Table: net spin moments per atom of crystals that contain selenium

The table below lists the net spin moments per atom of 18 crystals that contain selenium, calculated with LDA in CP2K. Each crystal structure was first relaxed with PBEsol, and the calculations were then performed on the relaxed structures. No calculation was needed for the mean atomic mass, which is obtained from the formula.

```
crystal             net moment per atom (μB)  mean atomic mass (u)
MnZnSe2 (P3m1)                         1.250                 69.56
Cr2CdSe4 (spinel)                      0.857                 76.04
MgCr2Se4 (spinel)                      0.857                 63.45
Cr4InAgSe8 (F-43m)                     0.850                 75.89
CrAgSeS (R3m)                          0.750                 67.72
La2FeP2Se (P-6m2)                      0.667                 79.10
MnGaCu2Se4 (I-4)                       0.500                 70.95
V2SeO2 (I4_1md)                        0.448                 42.57
MnSe2 (Pa-3)                           0.349                 70.96
La2NiP2Se (P-6m2)                      0.330                 79.57
TiCr3Se6 (R3)                          0.212                 67.77
KTiSe2 (R3m)                           0.186                 61.23
NiMo6Se8 (R-3)                         0.000                 84.41
GaMo4Se8 (F-43m)                       0.000                 83.48
Mn2SeS (C2/m)                          0.000                 55.23
MnZnSe2 (C2/m)                         0.000                 69.56
KFeSe2 (C2/c)                          0.000                 63.22
MnSe (rock salt)                       0.000                 66.95
```

The 5 crystals that contain chromium have a mean net spin moment per atom of 0.705 μB, compared with 0.287 μB for the others. In this table there is no clear relation between the net spin moment per atom and the mean atomic mass.